Work function and density of states near the Fermi level of films that contain silicon

For 11 films that contain silicon, the work function and density of states near the Fermi level were calculated with WC, using GPAW 26.7.0, and the results are collected in the following table. These calculations start from structures that had already been relaxed with r2SCAN.

| crystal | crystal structure | film | work function (eV) | DOS within 0.2 eV of the Fermi level (states/eV per atom) |
|---|---|---|---|---|
| BaMgSi(100) | P4/nmm | 11.5 Å | 2.933 | 0.299 |
| CaSi2(11-20) | R-3m | 7.6 Å | 3.538 | 0.597 |
| TiSi(010) | Cmmm | 8.3 Å | 3.599 | 0.868 |
| SrAlSi(11-20) | P-6m2 | 8.5 Å | 3.689 | 0.477 |
| ZrSi(001) | Pnma | 5.3 Å | 3.967 | 1.033 |
| WMoSi4(100) | Cmmm | 9.0 Å | 4.373 | 0.468 |
| WMoSi3Ge(010) | Amm2 | 6.8 Å | 4.375 | 0.680 |
| Si2GeSnC2(100) | I-4m2 | 6.9 Å | 4.530 | 0.249 |
| W2MoSi6(100) | C2/m | 3.9 Å | 4.757 | 0.844 |
| FeSi2(110) | fluorite | 7.6 Å | 4.820 | 0.708 |
| PdPtSi2(010) | Pmc2_1 | 12.0 Å | 4.836 | 0.452 |

PdPtSi2(010) stands at the upper end of the range, with a work function of 4.836 eV, and BaMgSi(100) at the lower end, with 2.933 eV. No clear relation between the density of states near the Fermi level and the work function is evident in this table.